The table lists mean nearest-neighbour distance and maximum atomic spin moment for 12 crystals of space group P6_3/mmc, calculated with PBE in VASP.

| crystal | mean nearest-neighbour distance (Å) | max. spin moment of an atom (μB) |
|---|---|---|
| EuAgAs | 2.85 | 6.6 |
| Ta4MnS8 | 2.48 | 3.9 |
| InFeO3 | 2.03 | 3.8 |
| NdO | 2.37 | 3.3 |
| BaMnO3 | 2.12 | 2.7 |
| BaSrMn2O6 | 2.10 | 2.7 |
| SrMnO3 | 2.08 | 2.7 |
| ErS | 2.73 | 2.2 |
| PrAuSn | 2.96 | 2.1 |
| RbNiF3 | 2.24 | 1.6 |
| RbNiBr3 | 2.80 | 1.4 |
| MgVAs2 | 2.60 | 0.8 |

The maximum atomic spin moment ranges from 0.8 μB for MgVAs2 to 6.6 μB for EuAgAs. Mean nearest-neighbour distance and maximum atomic spin moment show no consistent connection in these data.